For 15 sheets that contain selenium, the electron affinity and ionisation energy were calculated with PBEsol, using VASP 6.6.1, and the results are collected in the following table. All structures were first relaxed with PBE, and the calculations were then performed on them.

\begin{tabular}{lrr}
\hline
crystal & electron affinity (eV) & ionisation energy (eV) \\
\hline
Ge4Se3S & 3.501 & 4.65 \\
GeSe & 3.512 & 4.59 \\
GeAsSe & 3.954 & 5.69 \\
HfPtSe4 & 4.618 & 5.55 \\
Sc2Te2Se & 4.703 & 5.36 \\
Hf3Te2SeS3 & 4.817 & 5.04 \\
BiSb3Te2Se4 & 4.867 & 5.62 \\
Sb2TeSe2 & 4.874 & 5.57 \\
Hf3TeSe2S3 & 4.941 & 5.44 \\
Bi2TeSe2 & 4.982 & 6.00 \\
Ta2W2Te4Se3S & 4.998 & 5.04 \\
Re3Te2Se2Br & 5.053 & 5.92 \\
HfSeS & 5.076 & 5.84 \\
GeSnSe2S2 & 5.665 & 5.94 \\
HfSn2SeS5 & 5.666 & 6.18 \\
\hline
\end{tabular}

In general, a higher ionisation energy goes together with a larger electron affinity. Not every pair follows this pattern. For GeAsSe the ionisation energy is 5.69 eV and for Ta2W2Te4Se3S it is 5.04 eV, so GeAsSe has the higher ionisation energy, yet the electron affinity of GeAsSe, 3.954 eV, is smaller than the 4.998 eV of Ta2W2Te4Se3S.

Separating the 4 crystals that contain germanium from the others gives mean electron affinities of 4.158 eV and 4.963 eV, respectively. HfSn2SeS5 shows the largest electron affinity in the table (5.666 eV), while the smallest belongs to Ge4Se3S (3.501 eV).